## Computed maximum gap near the Fermi level and maximum atomic spin moment for point defects in crystals that contain oxygen

Calculated values, TM in VASP: maximum gap near the Fermi level and maximum atomic spin moment for 9 point defects in crystals that contain oxygen, one row per crystal. The crystal structures had been relaxed with HSE06 before these calculations.

| crystal | crystal structure | defect | max. gap near the Fermi level (eV) | max. spin moment of an atom (μB) |
|---|---|---|---|---|
| LiNbO3 | R3c | In-doped, cell of 40 atoms | 2.894 | 0.45 |
| Y2O3 | C2/m | Sn-doped, cell of 30 atoms | 1.794 | 0.33 |
| PbTiO3 | P2_1/m | Bi-doped, cell of 30 atoms | 2.037 | 0.34 |
| Y2Si2O7 | C2/m | B-doped, cell of 33 atoms | 3.604 | 0.58 |
| Si2N2O | Cmc2_1 | 25% Sb | 2.393 | 0.34 |
| BaLa2PdO5 | P4/mbm | P-doped, cell of 36 atoms | 1.422 | 0.25 |
| NbAlO4 | C2/m | Sn-doped, cell of 36 atoms | 3.470 | 0.61 |
| SiO2 | P4_12_12 | H-doped, cell of 48 atoms | 2.901 | 0.28 |
| ZrSiO4 | I4_1/amd | Sb-doped, cell of 48 atoms | 2.349 | 0.33 |

I get the smallest maximum atomic spin moment for P-doped BaLa2PdO5 (0.25 μB) and the largest maximum atomic spin moment for Sn-doped NbAlO4 (0.61 μB). On the whole the maximum gap near the Fermi level goes up with the maximum atomic spin moment, with some exceptions. One exception is Bi-doped PbTiO3: its maximum atomic spin moment is larger than that of H-doped SiO2 (0.34 μB against 0.28 μB), yet its maximum gap near the Fermi level is smaller (2.037 eV against 2.901 eV).